We calculated the volume per atom and formation energy for 16 crystals that contain tantalum and collected the results in the table below. The method was MACE-MPA-0, and the program was MACE 0.3.16. The mean atomic mass in the table was not a result of the calculations. It followed directly from the chemical formula.

| crystal | volume per atom (Å³) | formation energy (eV/atom) | mean atomic mass (u) |
|---|---|---|---|
| Ta2Se5 (I4/mmm) | 40.240 | -0.269 | 108.11 |
| TaNbS8 (P422) | 19.155 | -0.547 | 53.03 |
| ZrTa2Ge3 (P-3m1) | 18.625 | -0.227 | 111.84 |
| Ta3S2 (Aem2) | 18.379 | -0.753 | 121.39 |
| Ta8Pd (I4/mmm) | 18.012 | -0.078 | 172.67 |
| TaNbIn2Fe4 (R-3m) | 14.836 | 0.026 | 90.86 |
| Ta2Mo2Si5Ge3 (Amm2) | 14.571 | -0.309 | 76.01 |
| K2TaNbO6 (R3m) | 13.408 | -2.709 | 44.80 |
| TaNb2VC3 (R3m) | 11.870 | -0.549 | 64.82 |
| HfTa3C2O2 (P3m1) | 11.570 | -1.027 | 97.17 |
| ScTaO4 (I4_1/a) | 11.232 | -3.290 | 48.32 |
| Ta2CN (I4_1/amd) | 11.156 | -0.824 | 96.98 |
| TaNb4CN4 (P3m1) | 11.055 | -0.875 | 62.06 |
| Ta3Nb5N8 (P3m1) | 10.907 | -1.092 | 69.96 |
| TaSi2AsO8 (I-4m2) | 10.890 | -2.435 | 36.67 |
| TaNb2VN4 (R-3m) | 10.467 | -0.942 | 59.22 |

- As a rule, a larger volume per atom went along with a higher formation energy in this table. The rule was a tendency, and it had exceptions.
- Not all crystals followed this. Compared with TaNb4CN4, K2TaNbO6 had a larger volume per atom, 13.408 Å³ against 11.055 Å³, and still a lower formation energy, -2.709 eV/atom against -0.875 eV/atom.
- We found a further exception when we compared ScTaO4 with TaNb2VN4. The volume per atom of ScTaO4 was larger, at 11.232 Å³ against 10.467 Å³, while its formation energy was lower, at -3.290 eV/atom against -0.942 eV/atom.
- The highest formation energy in the table belonged to TaNbIn2Fe4, with 0.026 eV/atom, and the lowest to ScTaO4, with -3.290 eV/atom.
- Two crystals with nearly equal volume per atom were Ta3Nb5N8 and TaSi2AsO8 (10.907 Å³ and 10.890 Å³). Even so, the formation energy of Ta3Nb5N8 was -1.092 eV/atom and that of TaSi2AsO8 was -2.435 eV/atom.